## Crystals that contain antimony: shear modulus, maximum zone-centre phonon frequency without LO shift and mean nearest-neighbour distance

The table below lists the shear modulus, maximum zone-centre phonon frequency without LO shift and mean nearest-neighbour distance of 14 crystals that contain antimony. All values were calculated with PET-OMat-S using UPET.

```
crystal      structure  shear modulus (GPa)  max. phonon at Γ, no LO shift (cm⁻¹)  mean nearest-neighbour distance (Å)
Ga7Sb6P            R3m                29.08                                324.71                               2.6199
Mg3Sb2           P-3m1                14.48                                237.74                               2.9048
Al2InSbAs2        P3m1                29.60                                349.33                               2.5364
InAlSb2           P3m1                21.80                                289.46                               2.7453
NaFe2Sb2        I4/mmm                10.64                                240.46                               2.7317
Al4SbAs3         P-43m                35.80                                372.85                               2.5233
In4SbAs2P         Pmm2                24.72                                284.91                               2.6577
AlIn4Sb5            Cm                19.08                                280.72                               2.8028
AlGa5Sb6            Cm                27.61                                303.81                               2.6892
Al2GaIn2Sb5         C2                22.95                                289.70                               2.7323
Ga5BSb5As         Pmm2                24.36                                467.45                               2.5713
Ti2BiSbO6           Cm                28.94                                675.50                               1.9853
Al6SbAs5          P3m1                37.02                                372.47                               2.4952
InCoAgSb        Pmn2_1                24.17                                232.44                               2.6330
```

There is a tendency in the table for the mean nearest-neighbour distance to be smaller where the shear modulus is higher. Al2InSbAs2 and Ti2BiSbO6 are one example that goes against this tendency. Al2InSbAs2 has the higher shear modulus (29.60 GPa against 28.94 GPa), but its mean nearest-neighbour distance is larger: 2.5364 Å against 1.9853 Å. Among the crystals in the table, Mg3Sb2 has the largest mean nearest-neighbour distance (2.9048 Å), and Ti2BiSbO6 has the smallest mean nearest-neighbour distance (1.9853 Å).

Not every crystal in this list has necessarily been made, and calculations like these cannot show whether it can be. Some exist only on paper.